The formation energy and mean nearest-neighbour distance in the following table were computed in VASP with rev-vdW-DF2, for 8 crystals of two elements. The mean atomic mass in the table is not a result of the calculations. It follows directly from the formula.

| crystal | formation energy (eV/atom) | mean nearest-neighbour distance (Å) | mean atomic mass (u) |
|---|---|---|---|
| NbTe2 (P6_3/mmc) | -0.4322 | 2.805 | 116.04 |
| As4Te3 (R-3m) | 0.0153 | 2.805 | 97.50 |
| YCl (R-3m) | -1.6037 | 2.763 | 62.18 |
| AsS (P-3m1) | -0.1705 | 2.546 | 53.49 |
| SnC (P6_3/mmc) | 1.2845 | 2.074 | 65.36 |
| Ga4N (P-43m) | 0.1798 | 2.032 | 58.58 |
| SnC11 (P-6m2) | 1.8744 | 1.606 | 20.90 |
| Si3C5 (Cm) | 0.6298 | 1.592 | 18.04 |

As a rule, a higher mean atomic mass goes with a larger mean nearest-neighbour distance in this table, with some exceptions. SnC and YCl go against this. The mean atomic mass of SnC is higher (65.36 u against 62.18 u), but its mean nearest-neighbour distance is smaller than that of YCl (2.074 Å against 2.763 Å).